We calculate the minimum direct gap and effective electron mass of 12 crystals that contain aluminium with revTPSS, using VASP, and collect the results below. The crystal structures come from an earlier relaxation with PBEsol.

```
crystal             minimum direct gap (eV)  electron mass (mₑ)
AlB2PN2 (P3m1)                         1.18               0.507
Sc3AlIn2N6 (P3m1)                      1.28               0.386
ScAlGa2N4 (P-42m)                      2.81               0.251
YAlN2 (P3m1)                           2.42               0.238
ScAlBi2O6 (P4/mmm)                     1.06               0.159
Sc2AlIn3N6 (Amm2)                      1.61               0.170
Ga3AlN4 (Amm2)                         2.10               0.180
LaAlSi2O7 (C2)                         4.82               0.462
AlBN2 (P-4m2)                          3.02               0.411
ScAlO3 (R32)                           4.74               1.742
LaLuAl2O6 (R32)                        5.03               1.545
ScAlN2 (P-4m2)                         2.89               0.600
```

ScAlO3 has the largest effective electron mass in the table, at 1.742 mₑ, and ScAlBi2O6 the smallest, at 0.159 mₑ. A larger effective electron mass usually goes with a larger minimum direct gap in this set. The trend fails for AlB2PN2 against ScAlGa2N4: AlB2PN2 leads in effective electron mass (0.507 mₑ against 0.251 mₑ), but its minimum direct gap is smaller (1.18 eV against 2.81 eV). Sc3AlIn2N6 also breaks the pattern. It has the larger effective electron mass (0.386 mₑ against 0.238 mₑ for YAlN2), yet its minimum direct gap is smaller (1.28 eV against 2.42 eV). Averaged over the 4 crystals that contain oxygen, the effective electron mass is 0.977 mₑ. The other crystals average 0.343 mₑ.